### The density and band gap of crystals that contain lithium

Here are the density and band gap I calculated for 8 crystals that contain lithium, using r2SCAN as implemented in VASP.

| crystal | structure | density (g/cm³) | band gap (eV) |
|---|---|---|---|
| Li4ICl3 | Pm-3m | 2.7 | 6.1 |
| LiI | Cmcm | 3.6 | 4.7 |
| LiGaO2 | P6_3/mmc | 4.2 | 3.3 |
| LiGaSe2 | I-42d | 4.2 | 2.7 |
| LiBiTe2 | I4_1/amd | 6.5 | 0.5 |
| NaLi2Hg | Heusler | 4.9 | 0.0 |
| LiAuSb | half-Heusler | 8.4 | 0.0 |
| Li2BiSbS4 | P4/mmm | 4.7 | 0.0 |

Of all the crystals in the table, LiAuSb has the highest density, at 8.4 g/cm³, while Li4ICl3 has the lowest, at 2.7 g/cm³. The band gap tends to move opposite to the density, in the sense that crystals whose density is higher mostly have a smaller band gap. Not every pair fits, though. LiBiTe2 has a density of 6.5 g/cm³ and Li2BiSbS4 one of 4.7 g/cm³, so LiBiTe2 is the one with the higher density, and still its band gap of 0.5 eV is larger than the 0.0 eV of Li2BiSbS4.